Crystals of space group Fm-3m: bulk modulus and Young's modulus

For 13 crystals of space group Fm-3m, the bulk modulus and Young's modulus were calculated with r2SCAN using VASP 6.6.1, and the results are collected in the following table. Unlike the other columns, the mean atomic mass is not calculated but is fixed by the chemical formula.

```
crystal     bulk modulus (GPa)  Young's modulus (GPa)  mean atomic mass (u)
Ca6SiGeN2                   61                  101.8                    37
Rb2KAsF6                    40                   38.2                    40
K2TaNbO6                   202                  319.0                    45
VCr3                       264                  280.6                    52
SrGe2PbO6                  193                  313.8                    54
Cs2NbSbO6                  166                  292.1                    58
Ba2AlOsO6                  181                  257.8                    59
Ca6SnPbO2                   59                  118.0                    60
Ba2NiWO6                   145                  182.9                    61
NbAlPb2O6                  190                  253.4                    63
Ba2AlOsS6                   84                   94.2                    68
Ba2AlOsSe6                  67                   63.8                    97
NbAg3                      140                   96.5                   104
```

Crystals with a higher Young's modulus tend to have a higher bulk modulus as well, although the relation is not strict. Not every pair follows this rule. With 118.0 GPa against 94.2 GPa, Ca6SnPbO2 has a higher Young's modulus than Ba2AlOsS6, but its bulk modulus is lower: 59 GPa compared with 84 GPa. Another case that runs against the tendency involves SrGe2PbO6 and VCr3. The Young's modulus is higher for SrGe2PbO6, at 313.8 GPa, than for VCr3, at 280.6 GPa, whereas the bulk modulus is lower for SrGe2PbO6 (193 GPa) than for VCr3 (264 GPa). Among the crystals in the table, K2TaNbO6 has the highest Young's modulus, at 319.0 GPa, and Rb2KAsF6 the lowest, at 38.2 GPa. The mean Young's modulus is 248.1 GPa among the 7 crystals that contain oxygen and 112.5 GPa among those that do not.